## Table of band gaps for crystals of three elements

This table holds calculated band gaps for 14 crystals of three elements. The method is HSE03, and the program is the unnamed code. All structures were first relaxed with r2SCAN. The calculations here then started from them. Mean atomic mass is given for reference. It is determined by the formula, not computed.

| crystal | band gap (eV) | mean atomic mass (u) |
|---|---|---|
| La3Au3As4 (I-43d) | 1.03 | 130.73 |
| K3Ag3Bi2 (P-6m2) | 0.00 | 107.36 |
| HfAlPd6 (P4/mmm) | 0.00 | 105.50 |
| La3Pd3As4 (I-43d) | 0.00 | 103.57 |
| HfNiGe (half-Heusler) | 0.60 | 103.27 |
| LiGaTe2 (P3m1) | 0.19 | 82.97 |
| Sc5GeTe4 (I4/m) | 0.00 | 80.78 |
| Ag2BiO3 (Pnn2) | 1.44 | 78.79 |
| HfSnO3 (cubic perovskite) | 2.49 | 69.04 |
| Si3Ge4Sn (I2_12_12_1) | 0.75 | 61.69 |
| Ba3Zr2O7 (I4/mmm) | 4.43 | 58.87 |
| Sc4InN5 (Immm) | 1.48 | 36.47 |
| YSc4N5 (Immm) | 0.75 | 33.88 |
| Mg4Zn3O7 (C2/m) | 3.85 | 28.95 |

Crystals with a higher mean atomic mass mostly have a smaller band gap. Compare La3Au3As4 and Sc5GeTe4. The mean atomic mass of La3Au3As4 is higher, 130.73 u against 80.78 u, but its band gap is larger: 1.03 eV against 0.00 eV. The 4 crystals that contain oxygen have a mean band gap of 3.05 eV. The others average 0.48 eV.